This table gives the minimum direct gap, surface energy, ionisation energy and electron affinity of 8 films with (110) faces. Every value was computed with PBE using Quantum ESPRESSO.

```
crystal    crystal structure    film  minimum direct gap (eV)  surface energy (J/m²)  ionisation energy (eV)  electron affinity (eV)
LaH3(110)              Fm-3m   9.8 Å                      0.7                    0.8                     2.5                    1.73
SnS(110)                Pnma   9.5 Å                      1.0                    0.4                     5.2                    4.22
InN(110)         zinc blende   8.9 Å                      0.5                    1.3                     5.2                    4.74
GaAs(110)        zinc blende   4.1 Å                      1.7                    0.4                     5.2                    3.72
ZnTe(110)        zinc blende   4.4 Å                      2.4                    0.2                     5.4                    3.08
CdS(110)         zinc blende  16.7 Å                      1.4                    0.4                     6.0                    4.62
LiI(110)           rock salt   4.3 Å                      3.9                    0.1                     6.1                    2.18
SiO2(110)             rutile   6.0 Å                      4.1                    0.8                     8.1                    3.97
```

In general, a higher ionisation energy goes with a larger minimum direct gap in this table. InN(110) and LaH3(110) run against this tendency: InN(110) has the higher ionisation energy of the two (5.2 eV against 2.5 eV), yet its minimum direct gap is smaller (0.5 eV against 0.7 eV). Values of minimum direct gap range from 0.5 eV for InN(110) up to 4.1 eV for SiO2(110). CdS(110) and LiI(110) have nearly the same ionisation energy (6.0 eV and 6.1 eV) but clearly different minimum direct gap: 1.4 eV against 3.9 eV.